## Results for sheets that contain sulfur: electron affinity, ionisation energy and band gap

We ran rSCAN calculations in VASP 6.6.1 for 6 sheets that contain sulfur. The table gives the resulting electron affinity, ionisation energy and band gap for each of them. Before these calculations, all structures were relaxed with r2SCAN+D3(BJ).

```
crystal          form  electron affinity (eV)  ionisation energy (eV)  band gap (eV)
W2SeS3       2 layers                    3.74                     5.1           1.38
Hf2SnS6      2 layers                    5.60                     6.9           1.35
Hf2TiS6  single layer                    5.69                     6.6           0.86
SnS2     single layer                    5.19                     7.2           1.96
HfSeS        3 layers                    5.10                     6.2           1.09
Hf3Se5S  single layer                    4.99                     6.1           1.06
```

- On the whole, a larger electron affinity tends to come with a higher ionisation energy.
- An exception: Hf2TiS6 has an electron affinity of 5.69 eV and SnS2 one of 5.19 eV, so the electron affinity of Hf2TiS6 is larger. Even so, the ionisation energy of Hf2TiS6 (6.6 eV) is lower than that of SnS2 (7.2 eV).
- Of all crystals here, W2SeS3 comes out with the lowest ionisation energy, 5.1 eV. At the other end is SnS2, with 7.2 eV.